# Calculated distance to the site's neighbours and change in volume per atom of arsenic-doped crystals

For this part of the work we calculated the distance to the site's neighbours and change in volume per atom of 12 arsenic-doped crystals, using PBE+D3(BJ) as implemented in VASP, and the results are collected in the table below.

| crystal | crystal structure | defect | mean distance to neighbours (Å) | change in volume (%) |
|---|---|---|---|---|
| Ta2Se3S | P3m1 | As-doped, cell of 24 atoms | 2.61 | -1.592 |
| Bi3Sb3Te8Se | Cm | As-doped, cell of 30 atoms | 2.99 | -1.360 |
| ZrTiSeS3 | P3m1 | As-doped, cell of 24 atoms | 2.55 | -0.542 |
| Sb2Te2S | R3m | As-doped, cell of 35 atoms | 2.97 | -1.497 |
| BiSb3Te6 | R3m | As-doped, cell of 30 atoms | 2.77 | -1.966 |
| Mo2SeS3 | P3m1 | As-doped, cell of 24 atoms | 2.53 | -0.401 |
| HfS2 | CdI2 type | As-doped, −1% biaxial strain in the (0001) plane, cell of 27 atoms | 2.68 | -1.081 |
| PtSe2 | CdI2 type | As-doped, cell of 27 atoms | 2.53 | -0.460 |
| Zr2SeS3 | P3m1 | As-doped, cell of 24 atoms | 2.63 | 1.077 |
| ZrSnS4 | P3m1 | As-doped, cell of 24 atoms | 2.74 | 0.491 |
| In4Se3S | P3m1 | As-doped, cell of 32 atoms | 2.61 | 0.312 |
| Pt2TeSeS2 | Pm | As-doped, cell of 24 atoms | 2.55 | -1.966 |

Within this set, the distance to the site's neighbours does not follow the change in volume per atom in any recognisable way. The 3 crystals that contain antimony have a mean distance to the site's neighbours of 2.91 Å, against 2.60 Å for the remaining ones.